### Computed ionisation energy, electron affinity and minimum direct gap of films with (010) faces

The table summarizes the ionisation energy, electron affinity and minimum direct gap computed for 8 films with (010) faces, using the vdW-DF-cx method as implemented in SIESTA. Structural relaxation was performed separately, using PBE, before the properties were computed.

| crystal | crystal structure | film | ionisation energy (eV) | electron affinity (eV) | minimum direct gap (eV) |
|---|---|---|---|---|---|
| Si2N2O(010) | Cmc2_1 | 8.3 Å | 6.605 | 3.74 | 2.918 |
| MgZn4CdO6(010) | Cm | 10.0 Å | 6.396 | 4.94 | 1.451 |
| Sc5InN6(010) | Cmmm | 20.5 Å | 3.820 | 3.48 | 0.336 |
| Ga2SbAs(010) | Pmc2_1 | 14.6 Å | 4.403 | 4.16 | 0.243 |
| TaAlN2O(010) | Cc | 12.2 Å | 4.987 | 3.58 | 1.469 |
| GaIn3Sb4(010) | Cm | 9.2 Å | 4.520 | 3.81 | 0.773 |
| Ta2O5(010) | Cmmm | 13.1 Å | 5.527 | 4.71 | 1.857 |
| Cd5Se2S3(010) | Cm | 6.4 Å | 5.731 | 3.95 | 1.781 |

Crystals with a higher ionisation energy tend to show a larger minimum direct gap as well. One counterexample is found in MgZn4CdO6(010), whose ionisation energy is higher than that of Ta2O5(010) (6.396 eV against 5.527 eV) while its minimum direct gap is smaller (1.451 eV against 1.857 eV).